For 6 crystals of three elements, we calculated the formation energy, density and mean nearest-neighbour distance with r2SCAN+D3(BJ) in the unnamed code, and the results are collected below.

```
crystal   structure  formation energy (eV/atom)  density (g/cm³)  mean nearest-neighbour distance (Å)
Zr3Se2S4       C2/m                       −1.78            4.354                                 2.58
MgSn2O3        Cmme                       −1.73            4.947                                 2.09
ZrGeO4         Cmmm                       −2.70            5.711                                 1.93
CaCu2Sn2       C2/m                       −0.35            6.502                                 2.65
TaBiC2       P6_3mc                        0.61            9.002                                 2.12
Pt4Te7S        P3m1                       −0.41            9.796                                 2.62
```

There is a general tendency here: where the formation energy is higher, the density is usually higher as well. This does not hold for Zr3Se2S4 and ZrGeO4. The formation energy of Zr3Se2S4 is higher (−1.78 eV/atom against −2.70 eV/atom), but its density of 4.354 g/cm³ is lower than the 5.711 g/cm³ of ZrGeO4. The density ranges from 4.354 g/cm³ for Zr3Se2S4 up to 9.796 g/cm³ for Pt4Te7S.